The rows hold 16 crystals that contain aluminium. Their volume per atom, density and density of states near the Fermi level are calculated values, obtained with LDA in GPAW 26.7.0. Mean atomic masses follow from the formulas. They are not results of the calculations.

```json
[
  {"crystal": "Al2Re", "structure": "P6_3/mmc", "volume per atom (Å³)": 15.810, "density (g/cm³)": 8.4, "mean atomic mass (u)": 80.1, "DOS within 0.2 eV of the Fermi level (states/eV per atom)": 0.33},
  {"crystal": "Al3Cu2Ru", "structure": "P4/mmm", "volume per atom (Å³)": 12.684, "density (g/cm³)": 6.7, "mean atomic mass (u)": 51.5, "DOS within 0.2 eV of the Fermi level (states/eV per atom)": 0.20},
  {"crystal": "AlSb", "structure": "I4_1/amd", "volume per atom (Å³)": 21.945, "density (g/cm³)": 5.6, "mean atomic mass (u)": 74.4, "DOS within 0.2 eV of the Fermi level (states/eV per atom)": 0.51},
  {"crystal": "Al7Ag", "structure": "Fm-3m", "volume per atom (Å³)": 15.831, "density (g/cm³)": 3.9, "mean atomic mass (u)": 37.1, "DOS within 0.2 eV of the Fermi level (states/eV per atom)": 0.30},
  {"crystal": "Al3NiRhIr", "structure": "P4mm", "volume per atom (Å³)": 12.515, "density (g/cm³)": 9.6, "mean atomic mass (u)": 72.5, "DOS within 0.2 eV of the Fermi level (states/eV per atom)": 0.41},
  {"crystal": "Hf2Be2AlSb", "structure": "P-6m2", "volume per atom (Å³)": 15.643, "density (g/cm³)": 9.3, "mean atomic mass (u)": 87.3, "DOS within 0.2 eV of the Fermi level (states/eV per atom)": 0.16},
  {"crystal": "Al2Pt", "structure": "I4/mmm", "volume per atom (Å³)": 14.657, "density (g/cm³)": 9.4, "mean atomic mass (u)": 83.0, "DOS within 0.2 eV of the Fermi level (states/eV per atom)": 0.23},
  {"crystal": "Hf2TiAlC4", "structure": "Pmmm", "volume per atom (Å³)": 10.990, "density (g/cm³)": 9.1, "mean atomic mass (u)": 60.0, "DOS within 0.2 eV of the Fermi level (states/eV per atom)": 0.32},
  {"crystal": "CaAl2Si2", "structure": "P-3m1", "volume per atom (Å³)": 20.100, "density (g/cm³)": 2.5, "mean atomic mass (u)": 30.0, "DOS within 0.2 eV of the Fermi level (states/eV per atom)": 0.15},
  {"crystal": "AlPt", "structure": "R-3m", "volume per atom (Å³)": 14.383, "density (g/cm³)": 12.8, "mean atomic mass (u)": 111.0, "DOS within 0.2 eV of the Fermi level (states/eV per atom)": 0.26},
  {"crystal": "AlCuIr", "structure": "half-Heusler", "volume per atom (Å³)": 14.527, "density (g/cm³)": 10.8, "mean atomic mass (u)": 94.2, "DOS within 0.2 eV of the Fermi level (states/eV per atom)": 0.43},
  {"crystal": "NbAlCo2", "structure": "Heusler", "volume per atom (Å³)": 12.413, "density (g/cm³)": 8.0, "mean atomic mass (u)": 59.4, "DOS within 0.2 eV of the Fermi level (states/eV per atom)": 0.82},
  {"crystal": "Al4CoNi2Ag", "structure": "P4/mmm", "volume per atom (Å³)": 12.280, "density (g/cm³)": 6.6, "mean atomic mass (u)": 49.0, "DOS within 0.2 eV of the Fermi level (states/eV per atom)": 0.49},
  {"crystal": "AlPt", "structure": "P2_13", "volume per atom (Å³)": 14.150, "density (g/cm³)": 13.0, "mean atomic mass (u)": 111.0, "DOS within 0.2 eV of the Fermi level (states/eV per atom)": 0.21},
  {"crystal": "NbAl", "structure": "I4_1/amd", "volume per atom (Å³)": 16.119, "density (g/cm³)": 6.2, "mean atomic mass (u)": 59.9, "DOS within 0.2 eV of the Fermi level (states/eV per atom)": 0.53},
  {"crystal": "Ta4Al3", "structure": "P6/mmm", "volume per atom (Å³)": 15.978, "density (g/cm³)": 11.9, "mean atomic mass (u)": 115.0, "DOS within 0.2 eV of the Fermi level (states/eV per atom)": 0.82}
]
```

No crystal in the table exceeds AlPt (P2_13) in density, at 13.0 g/cm³. None falls below CaAl2Si2, at 2.5 g/cm³. Sort the rows by density, and the mean atomic mass mostly rises along with it.

Exceptions exist. Take NbAlCo2: its density, 8.0 g/cm³, is higher than that of AlSb, 5.6 g/cm³. Yet its mean atomic mass, 59.4 u, is lower than that of AlSb, 74.4 u. AlSb is less dense than NbAlCo2, although its atoms are heavier. They take up more room: 21.945 Å³ per atom, against 12.413 Å³. Density is mean atomic mass over volume per atom, so this explains it fully. The crystals that contain platinum, 3 of them, have a mean density of 11.7 g/cm³. For those that do not, it is 7.6 g/cm³. LDA usually gives volumes slightly smaller than measured. Densities are therefore slightly too high.